The table lists the density and effective electron mass of 8 crystals that contain oxygen, which I calculated with WC in GPAW. The mean atomic mass is not a calculated result but follows from the formula.

```
crystal                    density (g/cm³)  mean atomic mass (u)  electron mass (mₑ)
SiGeO4 (P6_3)                         2.72                  27.5               0.563
GeO2 (P4_12_12)                       3.85                  34.9               0.462
BPO4 (I-4)                            2.73                  17.6               0.583
ZrSiO4 (Cmmm)                         4.93                  30.6               0.566
HfSiO4 (Cmmm)                         7.32                  45.1               0.521
CaZrO3 (cubic perovskite)             4.35                  35.9               0.504
K3BrO (Pm-3m)                         2.56                  42.6               0.356
TiSiO4 (Cmmm)                         4.22                  23.3               0.821
```

The largest effective electron mass I found is that of TiSiO4 (0.821 mₑ). The smallest effective electron mass is that of K3BrO (0.356 mₑ). In general, where the mean atomic mass is higher, the effective electron mass tends to be smaller. An exception to this tendency: HfSiO4 has a mean atomic mass of 45.1 u, above the 34.9 u of GeO2, but its effective electron mass (0.521 mₑ) is larger than that of GeO2 (0.462 mₑ). Replacing one element by the next in its group, as in TiSiO4 0.821 mₑ, ZrSiO4 0.566 mₑ, HfSiO4 0.521 mₑ, lowers the effective electron mass at each step.